Below are 8 films that contain gallium. For each, the mean nearest-neighbour distance and surface energy are given. The values come from MACE-MPA-0 calculations in MACE 0.3.16.

| crystal | crystal structure | film | mean nearest-neighbour distance (Å) | surface energy (J/m²) |
|---|---|---|---|---|
| Ga2Cu(110) | antifluorite | 4.1 Å | 2.543 | 0.7 |
| AlGa(010) | Cm | 8.9 Å | 2.784 | 0.7 |
| AlGaInAs3(010) | Imm2 | 10.4 Å | 2.502 | 0.5 |
| Al6Ga(100) | C2/m | 14.1 Å | 2.797 | 0.9 |
| Ga5AsP4(100) | Imm2 | 5.9 Å | 2.349 | 0.7 |
| Al2GaAs3(100) | I-4m2 | 4.1 Å | 2.441 | 0.6 |
| Ga3Sb2As(010) | Imm2 | 19.3 Å | 2.554 | 0.4 |
| GaAlN2(100) | Pmn2_1 | 4.7 Å | 1.850 | 1.9 |

The mean nearest-neighbour distance is largest for Al6Ga(100), 2.797 Å, and smallest for GaAlN2(100), 1.850 Å. Sorting by mean nearest-neighbour distance gives no clear order in the surface energy.